**Computed change in volume per atom and distance to the site's neighbours for point defects in crystals that contain silicon**

This memo covers 10 point defects in crystals that contain silicon. Their change in volume per atom and distance to the site's neighbours come from PET-OMat-S calculations run in UPET 0.3.1 and are given in the table that follows.

| crystal | crystal structure | defect | change in volume (%) | mean distance to neighbours (Å) |
|---|---|---|---|---|
| SiGe5Sn2 | P3m1 | B-doped, cell of 32 atoms | -2.789 | 2.29 |
| CoSi | R3 | 6.25% Fe, +1.6% biaxial strain in the (111) plane | -0.029 | 2.54 |
| Si3GeO8 | C2 | 6.25% N | 0.706 | 1.78 |
| NbWSi3Ge | Pm | Sb-doped, cell of 24 atoms | 2.794 | 2.79 |
| Zr2TiPtSi4 | Pm | 25% As, −2% biaxial strain in the (001) plane | 3.776 | 2.85 |
| Co4SiGe3 | R3 | 25% Zn, +1% biaxial strain in the (0001) plane | 5.672 | 2.70 |
| Si2Ge | Cm | C-doped, cell of 36 atoms | -3.836 | 2.02 |
| Si | P6_3/mmc | 6.25% Ga | 1.575 | 2.40 |
| InPt5Si | P4/mmm | Sb-doped, cell of 28 atoms | 2.688 | 2.62 |
| V2Co3Si4 | P-3m1 | 16.7% Pd | 3.375 | 2.50 |

The distance to the site's neighbours spans a range from 1.78 Å for Si3GeO8 with 6.25% N up to 2.85 Å for Zr2TiPtSi4 with 25% As. In most rows, a larger distance to the site's neighbours is paired with a larger change in volume per atom. Treat this as a tendency, not a rule. B-doped SiGe5Sn2 and Si3GeO8 with 6.25% N go against this tendency. The distance to the site's neighbours of B-doped SiGe5Sn2 (2.29 Å) is larger than that of Si3GeO8 with 6.25% N (1.78 Å), yet its change in volume per atom (-2.789 %) is smaller than the change in volume per atom of Si3GeO8 with 6.25% N (0.706 %). CoSi with 6.25% Fe and Si with 6.25% Ga form a further exception. CoSi with 6.25% Fe has 2.54 Å for its distance to the site's neighbours and Si with 6.25% Ga has 2.40 Å, so the distance to the site's neighbours of CoSi with 6.25% Fe is larger. Even so, CoSi with 6.25% Fe has a change in volume per atom of -0.029 %, which is smaller than the 1.575 % of Si with 6.25% Ga.